For 6 films that contain oxygen, the following table gives the work function and surface energy as calculated with r2SCAN in the unnamed code.

```
crystal	crystal structure	film	work function (eV)	surface energy (J/m²)
MgZnO2(100)	Cmmm	15.7 Å	6.02	3.189
TiIr2WO8(001)	Immm	9.8 Å	5.30	1.021
Sr2AlO4(100)	I4/mmm	9.4 Å	5.01	1.115
Sr2Fe2Se2OF2(100)	I4/mmm	6.0 Å	4.01	0.915
Nb2VWO8(010)	Cmm2	6.8 Å	4.85	1.038
TiAlBi2O6(11-20)	R-3	8.3 Å	4.18	0.777
```

The work function is largest for MgZnO2(100), at 6.02 eV, and smallest for Sr2Fe2Se2OF2(100), at 4.01 eV. Crystals with a higher surface energy tend to have a larger work function as well, though the relation is not strict. Compared with TiIr2WO8(001), Sr2AlO4(100) has a higher surface energy, 1.115 J/m² against 1.021 J/m², but a work function that is smaller, 5.01 eV against 5.30 eV.